In this exercise we examine 13 crystals with the half-Heusler structure that contain germanium. The table reports their lattice parameter a, Poisson's ratio and Debye temperature, each calculated with PET-OMAD-S as implemented in UPET 0.3.1.

```
crystal,a (Å),Poisson's ratio,elastic Debye temperature (K)
ZrPtGe,6.1329,0.33,296.87
HfPtGe,6.1052,0.33,265.59
NaAlGe,6.3102,0.27,358.86
NbRhGe,5.9052,0.32,386.88
ZrPdGe,6.0914,0.34,298.90
LiAlGe,5.9560,0.20,457.84
LiGaGe,5.9383,0.22,352.54
TiPtGe,5.9174,0.33,310.06
MgCdGe,6.3817,0.31,252.51
LiInGe,6.2911,0.22,293.25
ScAuGe,6.1973,0.34,260.26
TiNiGe,5.5937,0.27,472.46
LiTlGe,6.4174,0.28,203.72
```

The Debye temperature ranges from 203.72 K for LiTlGe to 472.46 K for TiNiGe. A larger lattice parameter a is generally accompanied by a lower Debye temperature in this table. One exception is NaAlGe. Its lattice parameter a of 6.3102 Å exceeds the 6.1052 Å of HfPtGe, while its Debye temperature, at 358.86 K, is higher than that of HfPtGe, at 265.59 K. The Debye temperature decreases steadily along LiAlGe 457.84 K, LiGaGe 352.54 K, LiInGe 293.25 K, LiTlGe 203.72 K, where one element is replaced by the next one down its group.